Crystals of the Cu3Au type: elastic constant C11 and lattice parameter a

The values of elastic constant C11 and lattice parameter a in the table come from SevenNet-0 calculations in SevenNet 0.13.0 on 10 crystals of the Cu3Au type.

```
crystal  C11 (GPa)  a (Å)
YIn3            63  4.655
ScIn3           69  4.541
TiAg3          109  4.133
Ag3W           148  4.130
CrAu3          141  4.117
FePd3          192  3.899
NiPt3          287  3.876
GaRu3          275  3.822
TiCu3          113  3.697
GaFe3          223  3.658
```

The elastic constant C11 ranges from 63 GPa for YIn3 to 287 GPa for NiPt3. Crystals with a higher elastic constant C11 mostly have a smaller lattice parameter a. An exception is FePd3, whose elastic constant C11 of 192 GPa is higher than that of TiCu3 (113 GPa), while its lattice parameter a, 3.899 Å, is larger than that of TiCu3, 3.697 Å. The tendency also fails for NiPt3 and GaFe3. Here NiPt3 reaches 287 GPa in elastic constant C11 against 223 GPa for GaFe3, so its elastic constant C11 is higher, yet its lattice parameter a is larger, with 3.876 Å against 3.658 Å.